Calculated formation energy, lattice parameter a and density for crystals of space group I-42d that contain tin

I ran HSE06 calculations in the unnamed code on 8 crystals of space group I-42d that contain tin to get their formation energy, lattice parameter a and density. The table gives the results.

| crystal | formation energy (eV/atom) | a (Å) | density (g/cm³) |
|---|---|---|---|
| SnPb3 | 0.133 | 8.6517 | 9.93 |
| Sn3Pb | 0.122 | 8.4123 | 8.17 |
| InSn3 | 0.090 | 8.2566 | 7.16 |
| GeSn3 | 0.180 | 8.0331 | 7.08 |
| SiSn3 | 0.269 | 7.9687 | 6.53 |
| SiSnP2 | 0.071 | 6.5902 | 4.05 |
| ZnSnSb2 | −0.125 | 6.3250 | 5.60 |
| ZnSnP2 | −0.264 | 5.6692 | 4.48 |

Where the density is higher, the lattice parameter a tends to be larger too, with some exceptions. An exception I find is ZnSnSb2, whose density (5.60 g/cm³) is higher than that of SiSnP2 (4.05 g/cm³) while its lattice parameter a (6.3250 Å) is smaller than that of SiSnP2 (6.5902 Å). In this set the lattice parameter a is smallest for ZnSnP2 (5.6692 Å) and largest for SnPb3 (8.6517 Å).